### Crystals of the CsCl type compared by lattice parameter a and maximum zone-centre phonon frequency without LO shift

For 14 crystals of the CsCl type, the lattice parameter a and maximum zone-centre phonon frequency without LO shift were calculated with WC using GPAW 26.7.0, and the results are collected below. The column for the mean atomic mass is taken from the formula rather than from the calculations.

```
crystal   a (Å)  mean atomic mass (u)  max. phonon at Γ, no LO shift (cm⁻¹)
TaPt     3.2191                 188.0                                 34.18
MgIn     3.5636                  69.6                                172.65
GaRu     3.0004                  85.4                                218.42
LiMg     3.4299                  15.6                                320.29
GaIr     3.0326                 131.0                                178.10
MgMn     3.1475                  39.6                                293.27
MgAg     3.2867                  66.1                                207.34
YCu      3.4265                  76.2                                146.42
YZn      3.5172                  77.1                                148.29
NbPt     3.2169                 144.0                                 28.66
YHg      3.6731                 144.7                                102.33
GaAg     3.2386                  88.8                                120.13
GaCo     2.8587                  64.3                                238.96
CdAg     3.3083                 110.1                                137.68
```

A higher maximum zone-centre phonon frequency without LO shift tends to come with a lower mean atomic mass in this table. It does not hold for GaRu and MgIn. Here the crystal with the higher maximum zone-centre phonon frequency without LO shift, GaRu (218.42 cm⁻¹ against 172.65 cm⁻¹), is also the one whose mean atomic mass is higher (85.4 u against 69.6 u). Averaged over the 4 crystals that contain magnesium, the maximum zone-centre phonon frequency without LO shift is 248.39 cm⁻¹. For the rest it is 135.32 cm⁻¹.